For 11 crystals of space group R3 that contain oxygen I computed the mean nearest-neighbour distance and density with PET-OMAD-S. The calculations were carried out in UPET, and the table summarizes the results. Unlike the other columns, the mean atomic mass is not a result of the calculations but is fixed by the formula. Whether all of these crystals can be prepared is not addressed by calculations of this type, and several of them have so far been proposed only on paper.

| crystal | mean nearest-neighbour distance (Å) | density (g/cm³) | mean atomic mass (u) |
|---|---|---|---|
| LiV2HO6 | 1.6413 | 4.02 | 20.6 |
| MgZnSi2O6 | 1.8179 | 4.50 | 24.2 |
| ZnCdSi2O6 | 1.8407 | 5.60 | 33.0 |
| Li2NbVO6 | 1.8411 | 4.24 | 25.4 |
| Mg2TiSiO6 | 1.8565 | 3.86 | 22.1 |
| Mg2TiGeO6 | 1.9015 | 4.40 | 26.5 |
| Zn2GePbO6 | 1.9580 | 7.66 | 50.7 |
| Mg2TiSnO6 | 1.9729 | 4.79 | 31.1 |
| Cd2GeSnO6 | 1.9851 | 7.48 | 51.2 |
| MgCdSn2O6 | 2.0696 | 6.44 | 47.0 |
| YSc2InO6 | 2.0797 | 5.21 | 39.0 |

I observe a general tendency for the mean nearest-neighbour distance to be larger in crystals whose mean atomic mass is higher, with some exceptions. I find a departure from this tendency in ZnCdSi2O6 and Mg2TiSiO6. The mean atomic mass is 33.0 u for ZnCdSi2O6 and 22.1 u for Mg2TiSiO6, so it is higher for ZnCdSi2O6, yet the mean nearest-neighbour distance of ZnCdSi2O6, 1.8407 Å, is smaller than the 1.8565 Å of Mg2TiSiO6. I also find the opposite behaviour for Zn2GePbO6 and YSc2InO6, where the higher mean atomic mass belongs to Zn2GePbO6 (50.7 u, compared with 39.0 u for YSc2InO6) but the mean nearest-neighbour distance of Zn2GePbO6, 1.9580 Å, is smaller than the 2.0797 Å obtained for YSc2InO6.